# Maximum gap near the Fermi level, distance to the site's neighbours and substitution energy for a set of point defects in crystals that contain selenium

The table below gives the maximum gap near the Fermi level, distance to the site's neighbours and substitution energy of 11 point defects in crystals that contain selenium. All values were calculated with LDA in CP2K 2026.2.

| crystal | crystal structure | defect | max. gap near the Fermi level (eV) | mean distance to neighbours (Å) | substitution energy (eV) |
|---|---|---|---|---|---|
| MgSc2Se4 | I4_1/amd | Bi-doped, cell of 28 atoms | 0.678 | 2.7432 | 3.13 |
| BiSeI | Pnma | S-doped, cell of 24 atoms | 1.099 | 2.7447 | 2.08 |
| ZnIn2Se4 | I-4 | Hg-doped, cell of 35 atoms | 0.759 | 2.6253 | 1.64 |
| MoSeS | Pm | I-doped, cell of 24 atoms | 0.449 | 2.7706 | 1.34 |
| GaSe | R3m | Hg-doped, cell of 28 atoms | 0.377 | 2.6124 | 1.19 |
| Al2CdSe4 | I-4 | Mg-doped, cell of 35 atoms | 1.989 | 2.5607 | 1.14 |
| ZnCdSeS | R3m | I-doped, cell of 28 atoms | 0.978 | 2.8406 | 1.11 |
| Sb2Te2Se | P-1 | Br-doped, cell of 30 atoms | 0.239 | 3.1355 | -0.34 |
| Sb4Te3Se3 | – | Cl-doped, sheet, cell of 20 atoms | 0.258 | 2.8682 | -0.42 |
| BiSbTe2Se | R3m | Br-doped, cell of 30 atoms | 0.208 | 3.0676 | -0.50 |
| AlSe | P-6m2 | S-doped, cell of 32 atoms | 1.081 | 2.3237 | -0.52 |

No crystal in the table exceeds the maximum gap near the Fermi level of Mg-doped Al2CdSe4, which is 1.989 eV, and none falls below that of Br-doped BiSbTe2Se, which is 0.208 eV. As a rule, the distance to the site's neighbours is smaller where the maximum gap near the Fermi level is larger, though the rule is not strict.

Compare I-doped ZnCdSeS with Hg-doped GaSe. The maximum gap near the Fermi level of I-doped ZnCdSeS is larger (0.978 eV against 0.377 eV), while its distance to the site's neighbours is larger (2.8406 Å against 2.6124 Å), contrary to the tendency. Averaged over the 3 crystals that contain tellurium, the maximum gap near the Fermi level is 0.235 eV. The remaining crystals give a mean of 0.926 eV. The defect energies refer to neutral defects, with atoms exchanged with the pure elements.